For 15 point defects in crystals that contain palladium I calculated the density of states near the Fermi level and substitution energy with PBEsol, using Quantum ESPRESSO 7.5, and the following table sets out the results.

```
crystal     crystal structure                                                               defect  DOS within 0.4 eV of the Fermi level (states/eV per atom)  substitution energy (eV)
Ba2PdO3                  Immm                                            F-doped, cell of 30 atoms                                                      0.149                      -1.5
SrPd3O4                 Pm-3n                                            P-doped, cell of 32 atoms                                                      0.274                       2.7
NiPdSiGe               Pmn2_1                                           Al-doped, cell of 32 atoms                                                      0.284                      -0.5
CoPdSi4                P4/mmm                                           Fe-doped, cell of 24 atoms                                                      0.299                      -0.3
ZnAl4Pd                  R-3m                                           Ga-doped, cell of 24 atoms                                                      0.306                       0.0
In3Au2Pd                 Cmmm                                           Ag-doped, cell of 36 atoms                                                      0.350                       0.3
Co3PdSi3Ge                 R3                                           Pb-doped, cell of 32 atoms                                                      0.383                       2.4
Cd3Pd              Cu3Au type                                           Co-doped, cell of 32 atoms                                                      0.404                       2.0
SrPd2As2               I4/mmm                                           La-doped, cell of 25 atoms                                                      0.406                      -0.7
LaPd2Sb2               P4/nmm                                           Ca-doped, cell of 30 atoms                                                      0.409                       0.9
BaPd2As2               I4/mmm                                           Cs-doped, cell of 25 atoms                                                      0.568                       2.5
PdS                 NiAs type   Cl-doped, +2% biaxial strain in the (0001) plane, cell of 36 atoms                                                      0.595                       0.2
SrPd5                  P6/mmm                                           La-doped, cell of 36 atoms                                                      0.821                      -1.3
ZnPd6Pb                P4/mmm                                           Cd-doped, cell of 32 atoms                                                      0.826                       0.2
PdIr2                  I4/mmm  In-doped, −0.8% biaxial strain in the (001) plane, cell of 27 atoms                                                      1.135                      -0.1
```

Here density of states near the Fermi level and substitution energy do not follow each other in any obvious way.